### Crystals that contain iridium: volume per atom and formation energy

We calculated the volume per atom and formation energy of 10 crystals that contain iridium with r2SCAN, using VASP 6.6.1. The results are shown in the table below. The mean atomic mass in the table comes from the formula of each crystal, not from the calculations.

| crystal | structure | volume per atom (Å³) | mean atomic mass (u) | formation energy (eV/atom) |
|---|---|---|---|---|
| GaIr3 | Cu3Au type | 14.3 | 161.6 | -0.06 |
| Ni4Ir5 | I4/mmm | 12.9 | 132.9 | 0.07 |
| Ti2Co3PtIr2 | C2/m | 13.1 | 106.5 | -0.45 |
| NbIrRu2O8 | Imm2 | 10.9 | 51.3 | -1.59 |
| HfIr2 | cubic Laves | 16.6 | 187.6 | -0.72 |
| Ni3IrSi3Ge | Pm | 12.9 | 65.6 | -0.48 |
| TaIr2WO8 | Cmm2 | 11.3 | 73.1 | -1.79 |
| LaCdIr | P-62m | 23.0 | 147.8 | -0.60 |
| Pd4Ir4Si7Ge | Pm | 14.7 | 91.5 | -0.64 |
| TaIrGe | half-Heusler | 17.9 | 148.6 | -0.72 |

In this table, a larger volume per atom mostly comes with a higher mean atomic mass. We should read this as a tendency, since not every pair of crystals follows it. One exception is given by LaCdIr and GaIr3, with values of volume per atom of 23.0 Å³ and 14.3 Å³ and values of mean atomic mass of 147.8 u and 161.6 u. Here the crystal with the larger volume per atom, LaCdIr, has the lower mean atomic mass. Of all the crystals in the table, LaCdIr has the largest volume per atom, at 23.0 Å³, and NbIrRu2O8 has the smallest volume per atom, at 10.9 Å³.